# Computed formation energy, density and mean nearest-neighbour distance of selected crystals that contain titanium

We report calculated formation energy, density and mean nearest-neighbour distance for 11 crystals that contain titanium. Calculations used r2SCAN in VASP.

```
crystal,structure,formation energy (eV/atom),density (g/cm³),mean nearest-neighbour distance (Å)
SrTi2SnO6,P4/mmm,-2.9438,5.50,2.1186
ZrTi2N3,Immm,-1.9280,6.06,2.1361
Ti2TaN3,Cm,-1.5167,8.69,2.1564
Ti4AlInN2,P-3m1,-1.2623,5.47,2.2914
TiPt2SnS8,C2/m,-0.6835,5.34,2.4172
TiNi3,P6_3/mmc,-0.4711,8.15,2.4893
Ti3V2Si3,P6_3/mcm,-0.7955,4.80,2.5289
Ti3NbSi4,Pmmm,-0.4768,4.89,2.5980
HfTi6TaSi8,Pmm2,-0.4673,6.04,2.6215
Ti2TaNbAl12,Pmmm,-0.4341,4.60,2.7026
Zr3Ti2Si3,P6_3/mcm,-0.8982,5.38,2.7034
```

- The formation energy ranges from -2.9438 eV/atom for SrTi2SnO6 to -0.4341 eV/atom for Ti2TaNbAl12.
- Crystals with a higher formation energy tend to have a larger mean nearest-neighbour distance.
- For TiNi3 and Zr3Ti2Si3 the trend does not hold: TiNi3 has the higher formation energy (-0.4711 eV/atom, -0.8982 eV/atom for Zr3Ti2Si3), and its mean nearest-neighbour distance of 2.4893 Å is smaller than the 2.7034 Å of Zr3Ti2Si3.

The synthesisability of these crystals is outside the scope of such calculations. Some have not been prepared and are known only theoretically.